For this screening we calculated the formation energies of 6 crystals of two elements using RPA@r2SCAN as implemented in VASP, and the results are collected in the table. The crystal structures were relaxed beforehand with r2SCAN+D3(BJ). Mean atomic masses are included for reference. They come from the formulas, not from the calculations.

| crystal | structure | mean atomic mass (u) | formation energy (eV/atom) |
|---|---|---|---|
| BTe | R-3m | 69.2 | 0.069 |
| AlTe | R-3m | 77.3 | -0.561 |
| WSe2 | R3m | 113.9 | -0.624 |
| TeO2 | Aea2 | 53.2 | -0.743 |
| CO2 | rutile | 14.7 | -1.376 |
| MgSe | rock salt | 51.6 | -1.523 |

The formation energy and the mean atomic mass follow each other fairly well. A higher formation energy usually means a higher mean atomic mass. Not every crystal fits, though. BTe has a formation energy of 0.069 eV/atom against -0.624 eV/atom for WSe2, but its mean atomic mass, at 69.2 u, is lower than the 113.9 u of WSe2. BTe stands out with the highest formation energy in the table (0.069 eV/atom), and MgSe has the lowest formation energy (-1.523 eV/atom).